Each row is one of 15 point defects in crystals that contain platinum, and the columns give its change in volume per atom, distance to the site's neighbours and density of states near the Fermi level as calculated with r2SCAN using VASP.

```
crystal     crystal structure                      defect  change in volume (%)  mean distance to neighbours (Å)  DOS within 0.4 eV of the Fermi level (states/eV per atom)
Pd2PtIrSi4                 Pm                      25% Cd                   3.7                             2.77                                                       0.25
In2Pt            antifluorite                    12.5% Sn                   3.2                             2.98                                                       0.35
LaPt5                  P6/mmm                      25% Ba                   0.9                             3.41                                                       0.62
TiPt3                P6_3/mmc                    8.33% Au                   0.9                             2.80                                                       0.55
Mg2Pt                  I4/mcm  Tl-doped, cell of 24 atoms                   0.9                             2.87                                                       0.30
Al2NiPt                I4/mmm  Au-doped, cell of 32 atoms                   0.8                             2.80                                                       0.38
CuPt                     R-3m                    12.5% Ag                   0.7                             2.70                                                       0.42
Pt3Ru5                  P-6m2                    8.33% Au                   0.4                             2.79                                                       0.97
Zn3Pt3Sn2                Pmm2                    8.33% Al                   0.4                             2.89                                                       0.29
Ag2Pt3                   C2/m                    8.33% Cd                   0.4                             2.85                                                       0.77
Pt3IrSi4                   Pm                    6.25% Ga                   0.3                             2.63                                                       0.20
Co3Cu3Pt2               P-4m2                      25% Ag                   0.3                             2.62                                                       0.77
PtRu5                    Pmmn                       5% Ni                  -0.7                             2.68                                                       0.98
PtAs                NiAs type                      25% Ge                  -1.1                             2.60                                                       0.42
Pt                        fcc                    6.25% Ni                  -1.7                             2.74                                                       1.53
```

The change in volume per atom ranges from -1.7 % for Pt with 6.25% Ni up to 3.7 % for Pd2PtIrSi4 with 25% Cd. As a rule, the larger the distance to the site's neighbours, the larger the change in volume per atom, though not without exceptions. Pd2PtIrSi4 with 25% Cd and Zn3Pt3Sn2 with 8.33% Al break the rule: Zn3Pt3Sn2 with 8.33% Al has a larger distance to the site's neighbours (2.89 Å against 2.77 Å) and still a smaller change in volume per atom (0.4 % against 3.7 %). For Pd2PtIrSi4 with 25% Cd the distance to the site's neighbours is 2.77 Å and the change in volume per atom 3.7 %. For Pt with 6.25% Ni these are 2.74 Å and -1.7 %: nearly the same distance to the site's neighbours, clearly different change in volume per atom.